**Maximum lasting d-shell moment and maximum instantaneous d-shell moment across crystals of space group R-3m that contain palladium**

Calculations with PBEsol+DMFT in w2dynamics supplied the maximum lasting d-shell moment and maximum instantaneous d-shell moment shown for the 13 crystals of space group R-3m that contain palladium in this table. Structural relaxation was done separately, with r2SCAN, prior to the calculations reported here. DMFT describes the paramagnet at 600 K.

| crystal | max. lasting moment of a d shell (μB) | max. instantaneous moment of a d shell (μB) |
|---|---|---|
| Co3CuPd4O8 | 1.756 | 1.824 |
| MgPd4O8 | 1.691 | 1.770 |
| CaPd4O8 | 1.591 | 1.696 |
| BaPd4O8 | 1.427 | 1.575 |
| NiPdO2 | 1.068 | 1.532 |
| PdRuO2 | 0.412 | 1.502 |
| PdRhO2 | 0.085 | 1.032 |
| ZnPdO2 | 0.076 | 0.945 |
| Zn2PdPtO4 | 0.065 | 0.827 |
| TaPd | 0.016 | 0.780 |
| PdPt | 0.096 | 0.742 |
| Pd | 0.142 | 0.735 |
| AgPd | 0.027 | 0.608 |

The maximum instantaneous d-shell moment ranges from 0.608 μB for AgPd to 1.824 μB for Co3CuPd4O8. Sorting the table by maximum lasting d-shell moment shows the maximum instantaneous d-shell moment changing in the same direction in most cases, if not in all. Among the crystals that break the pattern are Pd and ZnPdO2, where a larger maximum lasting d-shell moment for Pd (0.142 μB against 0.076 μB) goes with a smaller maximum instantaneous d-shell moment (0.735 μB against 0.945 μB).